# Calculated surface energy, band gap and mean nearest-neighbour distance for films that contain cadmium

This table holds surface energy, band gap and mean nearest-neighbour distance of 11 films that contain cadmium, each computed with LDA using CP2K.

| crystal | crystal structure | film | surface energy (J/m²) | band gap (eV) | mean nearest-neighbour distance (Å) |
|---|---|---|---|---|---|
| MgZn2CdO4(010) | Amm2 | 11.8 Å | 2.67 | 0.000 | 1.931 |
| CdSiN2(010) | Pna2_1 | 16.7 Å | 2.12 | 1.645 | 1.838 |
| CdAg(110) | CsCl type | 9.4 Å | 0.98 | 0.000 | 2.856 |
| CdO(001) | rock salt | 16.5 Å | 0.85 | 0.000 | 2.330 |
| CdS(10-10) | NiAs type | 6.6 Å | 0.63 | 0.805 | 2.646 |
| CdAs(010) | Pbca | 7.8 Å | 0.62 | 0.678 | 2.538 |
| CdBiS2Cl(001) | Pnma | 18.8 Å | 0.59 | 0.816 | 2.560 |
| CdCl2(001) | Pnnm | 5.8 Å | 0.49 | 2.389 | 2.439 |
| CdSe(110) | zinc blende | 6.5 Å | 0.46 | 1.446 | 2.577 |
| Cd2TeSe(11-20) | P3m1 | 4.5 Å | 0.30 | 2.277 | 2.599 |
| Cd2HgTe2Se(11-20) | P3m1 | 4.5 Å | 0.27 | 1.811 | 2.650 |

MgZn2CdO4(010) has the highest surface energy (2.67 J/m²), Cd2HgTe2Se(11-20) the lowest (0.27 J/m²). The surface energy tends to fall as the band gap rises, with some exceptions. The comparison between CdSiN2(010) and CdAs(010) breaks the pattern. The band gap is 1.645 eV for CdSiN2(010) and 0.678 eV for CdAs(010), but the surface energy of CdSiN2(010), 2.12 J/m², is higher than the 0.62 J/m² found for CdAs(010). The mean surface energy is 0.34 J/m² among the 3 crystals that contain selenium and 1.12 J/m² among the rest.